### Crystals that contain fluorine and their density, band gap and volume per atom

The table below holds 10 crystals that contain fluorine. Its columns give the density, band gap and volume per atom. The values come from calculations with PBE+D4 in CP2K. The column for mean atomic mass comes from the chemical formula alone.

| crystal | density (g/cm³) | mean atomic mass (u) | band gap (eV) | volume per atom (Å³) |
|---|---|---|---|---|
| Cs2KAgF6 (Fm-3m) | 4.28 | 52.68 | 0.00 | 20.42 |
| HgF2 (rutile) | 7.62 | 79.53 | 0.88 | 17.32 |
| SrZnPF (P4/nmm) | 4.64 | 50.74 | 0.88 | 18.16 |
| BaCdCl2F2 (R-3m) | 3.97 | 59.77 | 2.95 | 24.99 |
| Rb2MgZnF6 (P4/mmm) | 4.31 | 37.46 | 4.41 | 14.42 |
| CsNaF2 (R-3m) | 3.99 | 48.47 | 5.41 | 20.18 |
| RbF (rock salt) | 3.70 | 52.23 | 5.50 | 23.44 |
| KNaF2 (R-3m) | 2.58 | 25.02 | 5.97 | 16.12 |
| CaF2 (fluorite) | 3.09 | 26.02 | 7.13 | 14.00 |
| CaF2 (Pnma) | 3.35 | 26.02 | 7.50 | 12.89 |

Of all crystals in the table, CaF2 (Pnma) has the largest band gap, at 7.50 eV. The smallest band gap belongs to Cs2KAgF6, at 0.00 eV. Crystals with a higher density mostly have a smaller band gap. This is a tendency, not a strict rule. An exception appears with CaF2 (Pnma) and KNaF2. Of the two, CaF2 (Pnma) has the higher density: 3.35 g/cm³ versus 2.58 g/cm³. Its band gap, however, is larger: 7.50 eV versus 5.97 eV. For Cs2KAgF6 and Rb2MgZnF6, the density nearly matches, at 4.28 g/cm³ and 4.31 g/cm³. The band gap clearly does not, at 0.00 eV and 4.41 eV.